Crystals that contain sodium: band gap and formation energy

Here we consider 14 crystals that contain sodium and report their band gap and formation energy, which were calculated at the PBEsol level with Quantum ESPRESSO 7.5.

| crystal | structure | band gap (eV) | formation energy (eV/atom) |
|---|---|---|---|
| NaNbO3 | cubic perovskite | 1.6 | -2.5428 |
| NaLaGe2O6 | I-42m | 1.4 | -2.2065 |
| Na5ReO6 | C2/m | 2.3 | -1.7715 |
| NaBrF | I4/mmm | 0.8 | -1.7640 |
| NaLiBr2 | P4/mmm | 4.4 | -1.6491 |
| Na12Zn2SeS7 | P3m1 | 2.0 | -1.0477 |
| Na2TaNbS6 | R3 | 1.4 | -1.0266 |
| NaCuO2 | Cmc2_1 | 1.1 | -0.9794 |
| NaInCu2O4 | Amm2 | 0.0 | -0.9473 |
| Na4ZnCdS4 | I222 | 2.0 | -0.9354 |
| NaNiSe2 | C2/c | 0.0 | -0.4634 |
| NaAg2Sb | Heusler | 0.0 | -0.0972 |
| NaAlSi | P4/nmm | 0.0 | -0.0921 |
| NaAs3 | R-3m | 0.0 | 0.3789 |

In terms of formation energy, the table spans from NaNbO3, at -2.5428 eV/atom, up to NaAs3, at 0.3789 eV/atom. On the whole, the formation energy is lower where the band gap is larger, although the trend is not strict.

An example of an exception is provided by Na4ZnCdS4 and NaBrF. The band gap is larger for Na4ZnCdS4 (2.0 eV) than for NaBrF (0.8 eV), but the formation energy is higher for Na4ZnCdS4, at -0.9354 eV/atom against -1.7640 eV/atom. NaLiBr2 and NaNbO3 form one more exception. The band gap is larger for NaLiBr2 (4.4 eV) than for NaNbO3 (1.6 eV), whereas the formation energy of NaLiBr2 is higher, with -1.6491 eV/atom against -2.5428 eV/atom for NaNbO3. If we separate the 5 crystals that contain oxygen from the rest, their mean formation energy is -1.6895 eV/atom, against -0.7441 eV/atom for the others.